**Computed minimum direct gap and lattice parameter a, crystals of space group Fd-3m**

Calculations with r2SCAN in the unnamed plane-wave code gave the minimum direct gap and lattice parameter a of the 15 crystals of space group Fd-3m in this table.

```
crystal   minimum direct gap (eV)    a (Å)
TiO2                         3.79   8.3452
SnO2                         2.42   8.8269
In2Ge2O7                     2.13   9.7402
VAgO3                        1.30   9.8619
Y2Pt2O7                      2.23  10.1851
HfS2                         0.94  10.3578
Lu2Hf2O7                     3.19  10.3633
Lu2Zr2O7                     2.89  10.3969
TaAgO3                       1.96  10.4177
SnS2                         1.61  10.4362
Y2Hf2O7                      3.76  10.4570
Y2Zr2O7                      3.43  10.4924
Sn2Bi2O7                     3.48  10.6253
Sr2NF                        1.76  10.6441
SnSe2                        0.80  10.9361
```

The largest minimum direct gap belongs to TiO2, at 3.79 eV, and the smallest minimum direct gap to SnSe2, at 0.80 eV. The lattice parameter a gives no clear guide to the minimum direct gap here.